For 7 films with (010) faces, the net spin moment per atom and density of states near the Fermi level were calculated with PBE using Quantum ESPRESSO. The results are collected in the following table.

```
crystal	crystal structure	film	net moment per atom (μB)	DOS within 0.2 eV of the Fermi level (states/eV per atom)
Fe5Ni(010)	Cmmm	18.1 Å	2.33	0.93
FeCo(010)	P2_1/m	6.0 Å	2.31	0.93
NbMnB2(010)	Amm2	4.8 Å	0.59	0.78
AlCo(010)	C2/m	3.9 Å	0.58	1.00
FeCoB2(010)	P2_1/m	4.5 Å	0.30	0.75
Ti4GaSi2Ge(010)	–	10 Å, Ge at the surface	0.19	0.76
VBiN2F2(010)	Cmmm	15.1 Å	0.13	0.55
```

There is a general tendency for the density of states near the Fermi level to be higher in crystals with a larger net spin moment per atom. The tendency does not hold for Fe5Ni(010) and AlCo(010): with 2.33 μB the net spin moment per atom of Fe5Ni(010) is larger than the 0.58 μB of AlCo(010), while the density of states near the Fermi level of Fe5Ni(010), 0.93 states/eV per atom, is lower than that of AlCo(010), 1.00 states/eV per atom. Of the crystals in the table, AlCo(010) has the highest density of states near the Fermi level at 1.00 states/eV per atom, and VBiN2F2(010) the lowest at 0.55 states/eV per atom. NbMnB2(010) and AlCo(010) differ little in net spin moment per atom, with 0.59 μB and 0.58 μB respectively, but considerably in density of states near the Fermi level, with 0.78 states/eV per atom and 1.00 states/eV per atom.